### Distance to the site's neighbours and change in volume per atom for a set of point defects in crystals that contain chlorine

The distance to the site's neighbours and change in volume per atom given here for 12 point defects in crystals that contain chlorine are calculated values (rev-vdW-DF2, VASP 6.6.1).

```
crystal    crystal structure                                              defect  mean distance to neighbours (Å)  change in volume (%)
AgBiSCl2                Cmcm                          Ge-doped, cell of 30 atoms                           2.9727                −1.955
TiCl3                    R-3                                              25% Co                           2.4023                −0.854
CdCl2                   R-3m                          Mg-doped, cell of 36 atoms                           2.5333                −0.833
VClO                    Pmmn                                            12.5% Co                           2.2295                −0.761
ZrCl3               P6_3/mcm  16.7% Hf, +1.6% biaxial strain in the (0001) plane                           2.5118                −0.402
FeClO                   P2/c                          Mn-doped, cell of 36 atoms                           1.8769                −0.142
ReNCl4                    I4                           W-doped, cell of 24 atoms                           1.7682                −0.116
CrAlCl2O2               Pmm2                          Mn-doped, cell of 24 atoms                           2.0200                 0.394
SnCl2                   Pnma                          Al-doped, cell of 24 atoms                           2.8005                 0.736
MgZnCl4                P-4m2                                            6.25% Se                           2.4079                 1.269
ZrWSb2Cl2              P-6m2                                              25% Se                           2.6159                 1.561
BeCl2                   Ibam                                               5% Te                           2.4209                 3.813
```

Among the listed crystals, the distance to the site's neighbours is largest for Ge-doped AgBiSCl2 (2.9727 Å) and smallest for W-doped ReNCl4 (1.7682 Å). Within this table, the change in volume per atom cannot be inferred from the distance to the site's neighbours. The two show no clear trend. Averaged over the 3 crystals that contain oxygen, the distance to the site's neighbours is 2.0421 Å, while the other crystals give a mean of 2.4926 Å.